# Computed density, lattice parameter a and formation energy of crystals of space group P-62m that contain germanium

PBEsol calculations in VASP 6.6.1 supplied the density, lattice parameter a and formation energy of the 8 crystals of space group P-62m that contain germanium in the following table. Unlike the other quantities, the mean atomic mass requires no calculation beyond the formula.

```
crystal	mean atomic mass (u)	density (g/cm³)	a (Å)	formation energy (eV/atom)
YGaGe	77.09	6.389	7.16	-0.593
Ti3Ir3Si2Ge	94.34	10.733	6.27	-0.905
CaAuGe	103.23	8.435	6.95	-0.630
Ta3V7Ge6	83.45	9.612	7.35	-0.421
CaCdGe	75.04	5.571	7.24	-0.536
CaAgGe	73.53	5.888	7.01	-0.456
PdWGe	120.96	13.481	6.26	0.054
TiWGe	101.45	10.912	7.00	-0.307
```

Sorting the table by mean atomic mass shows the lattice parameter a decreasing for the most part. The tendency fails for Ta3V7Ge6 relative to CaAgGe: the mean atomic mass is higher for Ta3V7Ge6 (83.45 u, as against 73.53 u), whereas the lattice parameter a is larger (7.35 Å, as against 7.01 Å). No crystal in the table exceeds Ta3V7Ge6 in lattice parameter a (7.35 Å), and none falls below PdWGe (6.26 Å).